### Calculated mean nearest-neighbour distance, work function and density of states near the Fermi level of films with (100) faces

The table lists the mean nearest-neighbour distance, work function and density of states near the Fermi level of 15 films with (100) faces. All values were calculated with PBE in Quantum ESPRESSO.

| crystal | crystal structure | film | mean nearest-neighbour distance (Å) | work function (eV) | DOS within 0.2 eV of the Fermi level (states/eV per atom) |
|---|---|---|---|---|---|
| La2Sb(100) | I4/mmm | 4.7 Å | 3.228 | 2.72 | 1.9 |
| SnBi(100) | I-4m2 | 18.6 Å | 3.155 | 3.98 | 0.5 |
| TiSi(100) | Cmmm | 7.3 Å | 2.635 | 3.89 | 0.7 |
| TiGa3(100) | I4/mmm | 3.8 Å | 2.630 | 4.08 | 0.9 |
| LaPd2Si2(100) | I4/mmm | 6.5 Å | 2.583 | 3.87 | 0.9 |
| ScZr3Si4(100) | Imm2 | 9.5 Å | 2.582 | 3.93 | 0.7 |
| InNi2Sb(100) | Pmn2_1 | 5.7 Å | 2.542 | 4.50 | 0.7 |
| TiMo5(100) | P2/m | 5.5 Å | 2.531 | 3.86 | 1.2 |
| SrZnPdSi2(100) | I-4m2 | 4.3 Å | 2.530 | 3.11 | 0.5 |
| ZrBrCl(100) | P4/nmm | 4.6 Å | 2.523 | 3.87 | 1.1 |
| Ti3Nb3S2O10(100) | – | 10 Å, S at the surface | 2.021 | 5.27 | 0.5 |
| MoO2(100) | P4_2/mnm | 11.7 Å | 1.977 | 4.67 | 0.4 |
| CrCuF4(100) | Cmmm | 13.5 Å | 1.969 | 5.57 | 0.4 |
| VMnO4(100) | Cmmm | 12.7 Å | 1.841 | 6.35 | 0.3 |
| VO2(100) | P4_2/mnm | 9.2 Å | 1.840 | 5.75 | 0.4 |

VMnO4(100) has the largest work function of the table, 6.35 eV. La2Sb(100) has the smallest, 2.72 eV. Where the density of states near the Fermi level is higher, the work function is mostly smaller. Compare TiGa3(100) with SrZnPdSi2(100). TiGa3(100) has the higher density of states near the Fermi level of the two, 0.9 states/eV per atom against 0.5 states/eV per atom. Its work function is still larger, 4.08 eV against 3.11 eV. This pair is an exception. The 4 crystals that contain oxygen have a mean work function of 5.51 eV. The others have a mean of 3.94 eV.